Calculated formation energy, density and lattice parameter a of crystals of space group Im-3m that contain molybdenum

This table contains formation energy, density and lattice parameter a of 6 crystals of space group Im-3m that contain molybdenum. The values come from PBEsol calculations run in VASP 6.6.1. Unlike the other columns, the mean atomic mass does not come from the calculations but from the formula.

```
crystal	formation energy (eV/atom)	density (g/cm³)	mean atomic mass (u)	a (Å)
WMo7	-0.0084	11.5	107	6.27
RuMo7	0.0724	10.6	97	6.23
AgMo7	0.2635	10.5	97	6.28
FeMo7	0.0635	10.2	91	6.19
TiMo7	-0.0924	9.8	90	6.25
Mo3Sb7	-0.0643	8.7	114	9.54
```

The lattice parameter a ranges from 6.19 Å for FeMo7 to 9.54 Å for Mo3Sb7. Mean atomic mass and lattice parameter a tend to move together here. Crystals with a higher mean atomic mass mostly show a larger lattice parameter a. Compared with AgMo7, WMo7 has a higher mean atomic mass (107 u against 97 u) but a smaller lattice parameter a (6.27 Å against 6.28 Å), contrary to the tendency.